Here we look at 12 point defects in crystals that contain antimony. The table shows their distance to the site's neighbours and change in volume per atom. We calculated these values with LDA, using SIESTA.

```json
[
  {"crystal": "Ba2AlSbO6", "crystal structure": "Fm-3m", "defect": "Cd-doped, cell of 40 atoms", "mean distance to neighbours (Å)": 2.114, "change in volume (%)": 4.4},
  {"crystal": "In5SbAs4", "crystal structure": "Cm", "defect": "10% Pb", "mean distance to neighbours (Å)": 2.780, "change in volume (%)": 2.3},
  {"crystal": "AlIn2SbAs2", "crystal structure": "P3m1", "defect": "Cd-doped, cell of 24 atoms", "mean distance to neighbours (Å)": 2.699, "change in volume (%)": 0.9},
  {"crystal": "MgTiNi2Sb2", "crystal structure": "I-42d", "defect": "25% Te", "mean distance to neighbours (Å)": 2.796, "change in volume (%)": 0.6},
  {"crystal": "In2Au2BiSb", "crystal structure": "P-4m2", "defect": "12.5% Sn", "mean distance to neighbours (Å)": 2.839, "change in volume (%)": 0.4},
  {"crystal": "Sb2S3", "crystal structure": "R-3m", "defect": "7.14% Pb, −0.5% biaxial strain in the (0001) plane", "mean distance to neighbours (Å)": 2.892, "change in volume (%)": 0.2},
  {"crystal": "Al3SbAsP", "crystal structure": "P3m1", "defect": "16.7% Si", "mean distance to neighbours (Å)": 2.463, "change in volume (%)": -0.3},
  {"crystal": "MgAgSb", "crystal structure": "half-Heusler", "defect": "S-doped, cell of 24 atoms", "mean distance to neighbours (Å)": 2.745, "change in volume (%)": -1.4},
  {"crystal": "GeSb2Te4", "crystal structure": "R3m", "defect": "As-doped, cell of 28 atoms", "mean distance to neighbours (Å)": 2.772, "change in volume (%)": -1.8},
  {"crystal": "HgGeSb2", "crystal structure": "R3m", "defect": "7.14% Si", "mean distance to neighbours (Å)": 2.491, "change in volume (%)": -2.5},
  {"crystal": "ZnSnSb2", "crystal structure": "I-42d", "defect": "25% Al", "mean distance to neighbours (Å)": 2.658, "change in volume (%)": -2.9},
  {"crystal": "Ge2Sb2Te5", "crystal structure": "P-3m1", "defect": "20% As", "mean distance to neighbours (Å)": 2.829, "change in volume (%)": -6.6}
]
```

Does the distance to the site's neighbours depend on the change in volume per atom here? The table gives no clear sign of it. Which crystal has the largest change in volume per atom? The answer is Cd-doped Ba2AlSbO6, with 4.4 %. The smallest change in volume per atom is found for Ge2Sb2Te5 with 20% As, with -6.6 %. Now split the table into two groups. 3 crystals contain germanium. Their mean change in volume per atom is -3.6 %. The remaining crystals have a mean change in volume per atom of 0.5 %.